Below are calculated substitution energy, change in volume per atom and distance to the site's neighbours for 11 zirconium-doped crystals. The method throughout is PBEsol, and the code is Quantum ESPRESSO 7.5.

\begin{tabular}{lrrrrr}
\hline
crystal & crystal structure & defect & substitution energy (eV) & change in volume (\%) & mean distance to neighbours (Å) \\
\hline
Li2TaNbO6 & R3 & Zr-doped, cell of 40 atoms & 1.6 & 1.2 & 2.080 \\
YSc2N3 & Immm & Zr-doped, cell of 30 atoms & -1.2 & -1.7 & 2.247 \\
HfSiS & P4/nmm & Zr-doped, −1\% biaxial strain in the (001) plane, cell of 24 atoms & -0.2 & 0.2 & 2.708 \\
TiPd3 & Cu3Au type & Zr-doped, cell of 32 atoms & -0.6 & 1.0 & 2.777 \\
ScRu & CsCl type & Zr-doped, cell of 32 atoms & -0.6 & 0.4 & 2.730 \\
BaTiO3 & R3m & Zr-doped, +1\% biaxial strain in the (0001) plane, cell of 35 atoms & -0.8 & 0.8 & 2.051 \\
Y4As2S3 & P-6m2 & Zr-doped, cell of 27 atoms & 1.2 & -2.1 & 2.545 \\
HfCoSi & half-Heusler & Zr-doped, cell of 24 atoms & 0.0 & 0.2 & 2.485 \\
K2TaNbO6 & P4/mmm & Zr-doped, cell of 40 atoms & 1.0 & 1.8 & 2.076 \\
InN & wurtzite & Zr-doped, cell of 36 atoms & -3.3 & 0.4 & 2.079 \\
TaMo & CsCl type & Zr-doped, cell of 32 atoms & 0.6 & 0.5 & 2.799 \\
\hline
\end{tabular}

No crystal in the table has a substitution energy above that of Zr-doped Li2TaNbO6 (1.6 eV) or below that of Zr-doped InN (-3.3 eV). Plotting the substitution energy against the change in volume per atom for this set gives no clear pattern. Split the table in two: the 3 crystals that contain tantalum average 1.1 eV in substitution energy, and the rest average -0.7 eV. The defect energies refer to neutral defects, with atoms exchanged with the pure elements.